The table below lists the calculated formation energy and density of states near the Fermi level of 9 crystals of four elements, obtained with r2SCAN in VASP 6.6.1.

| crystal | formation energy (eV/atom) | DOS within 0.2 eV of the Fermi level (states/eV per atom) |
|---|---|---|
| HfTa2MoC4 (Pmm2) | −0.645 | 0.332 |
| Ti2VSiC4 (P3m1) | −0.219 | 0.411 |
| Sr2HfTaO6 (I4/m) | −3.423 | 0.220 |
| TaFePb2O6 (P4/mmm) | −2.039 | 0.113 |
| HfTiW2Mo2 (Imm2) | −0.073 | 0.450 |
| ScTaInAs (Pmmn) | −0.369 | 0.443 |
| LaTiSO2 (P4/mmm) | −2.816 | 0.373 |
| Na2TiMoO6 (P4/mmm) | −2.499 | 0.076 |
| SrMnAuAs2 (I-4m2) | −0.721 | 0.255 |

There is a general trend for the formation energy to be higher where the density of states near the Fermi level is higher. Sr2HfTaO6 does not fit this tendency: its density of states near the Fermi level is higher than that of Na2TiMoO6 (0.220 states/eV per atom against 0.076 states/eV per atom), yet its formation energy is lower (−3.423 eV/atom against −2.499 eV/atom).

On average, the formation energy comes to −2.694 eV/atom for the 4 crystals that contain oxygen and to −0.405 eV/atom for the others. Of all entries, HfTiW2Mo2 shows the highest formation energy, −0.073 eV/atom, and Sr2HfTaO6 the lowest, −3.423 eV/atom.